## Table of density, formation energy and mean nearest-neighbour distance for crystals that contain germanium

Here we compare 18 crystals that contain germanium. We calculate their density, formation energy and mean nearest-neighbour distance with N12, using VASP. The column of mean atomic mass needs no calculation. We read it off the formula.

| crystal | structure | density (g/cm³) | formation energy (eV/atom) | mean atomic mass (u) | mean nearest-neighbour distance (Å) |
|---|---|---|---|---|---|
| GeN2 | Pa-3 | 6.647 | 0.2586 | 34 | 1.6235 |
| MgGeBi2 | I-42d | 6.192 | 0.1996 | 129 | 2.7892 |
| GeSb | Pmna | 7.051 | 0.1571 | 97 | 2.8325 |
| CdGeAs2 | I-42d | 5.562 | -0.0602 | 84 | 2.4888 |
| ZnGeAs2 | I-42d | 5.348 | -0.1384 | 72 | 2.4372 |
| MgGeAs2 | I-42d | 4.230 | -0.1704 | 62 | 2.4694 |
| SrNiGe3 | I4mm | 6.614 | -0.4941 | 73 | 2.5137 |
| SrIrGe3 | I4mm | 8.448 | -0.5270 | 100 | 2.5879 |
| SrPdGe3 | I4mm | 6.833 | -0.5387 | 82 | 2.6469 |
| SrRhGe3 | I4mm | 6.972 | -0.5779 | 82 | 2.5881 |
| Co3PdSi3Ge | R3 | 7.724 | -0.6624 | 55 | 2.3358 |
| Co3NiSi3Ge | R3 | 7.304 | -0.7289 | 49 | 2.3141 |
| Hf2Co4SiGe3 | Amm2 | 10.209 | -0.7453 | 84 | 2.3608 |
| Co3IrSi3Ge | R3 | 9.348 | -0.7479 | 66 | 2.3402 |
| HfCo2SiGe | Cmcm | 9.835 | -0.8344 | 79 | 2.3500 |
| Hf2Co4Si3Ge | Amm2 | 9.436 | -0.9237 | 75 | 2.3422 |
| TiZn2GeO6 | R3 | 5.916 | -1.9607 | 35 | 1.8865 |
| Zr2TiGeO8 | I-4 | 5.734 | -2.9072 | 36 | 1.8548 |

The mean nearest-neighbour distance is largest for GeSb and smallest for GeN2: 2.8325 Å against 1.6235 Å. On the whole, the crystals with the larger mean nearest-neighbour distance also have the higher mean atomic mass. The tendency fails for MgGeAs2 against Hf2Co4Si3Ge: the mean nearest-neighbour distance of MgGeAs2 is larger (2.4694 Å versus 2.3422 Å), and still its mean atomic mass is lower (62 u versus 75 u).